We calculate the Debye temperature, mean nearest-neighbour distance, bulk modulus and Young's modulus of 15 crystals that contain zinc with PET-MAD-S 1.6, using UPET, and collect the results in the table below.

```
crystal	structure	elastic Debye temperature (K)	mean nearest-neighbour distance (Å)	bulk modulus (GPa)	Young's modulus (GPa)
CsLaZnTe3	Cmcm	123.9	2.9670	16.87	21
Zr2TiZn	P4/mmm	249.9	2.9291	93.28	69
Zr10ZnCdPb6	P-31m	282.6	2.9164	90.73	139
Rb2K2ZnP2	R3m	181.9	2.8744	17.91	21
ThZn2	P6/mmm	230.2	2.8268	66.98	89
Ti3Zn2W	P4/mmm	315.8	2.7216	127.74	121
ZnHg2Te3	Cc	156.4	2.7108	42.10	43
Mg3Zn5Te8	Pm	207.7	2.6723	41.65	48
MgZn4Te3Se2	I-4m2	239.2	2.5768	49.46	61
Zn3Cd2PbSe6	Cm	195.1	2.5309	42.93	46
Zn2Cd2TeSe2S	Pmm2	223.8	2.5003	52.38	56
ZnAlInTe2S2	C2	236.5	2.4210	37.87	53
Mg2Zn2HF7	Cm	492.1	1.9045	91.93	111
LiZnAlF6	P312	548.0	1.8547	98.50	128
Mg3ZnSi4N8	P1	845.7	1.8205	177.17	279
```

Of all entries, Mg3ZnSi4N8 shows the highest Debye temperature (845.7 K) and CsLaZnTe3 the lowest (123.9 K). You can see a tendency for the Debye temperature to be higher where the Young's modulus is higher. Compare Zr10ZnCdPb6 and Mg2Zn2HF7: the Young's modulus is 139 GPa for Zr10ZnCdPb6 and 111 GPa for Mg2Zn2HF7, while the Debye temperature is 282.6 K and 492.1 K. So Zr10ZnCdPb6 has the higher Young's modulus but a lower Debye temperature. The mean Debye temperature is 446.2 K for the 4 crystals that contain magnesium and 249.5 K for the rest.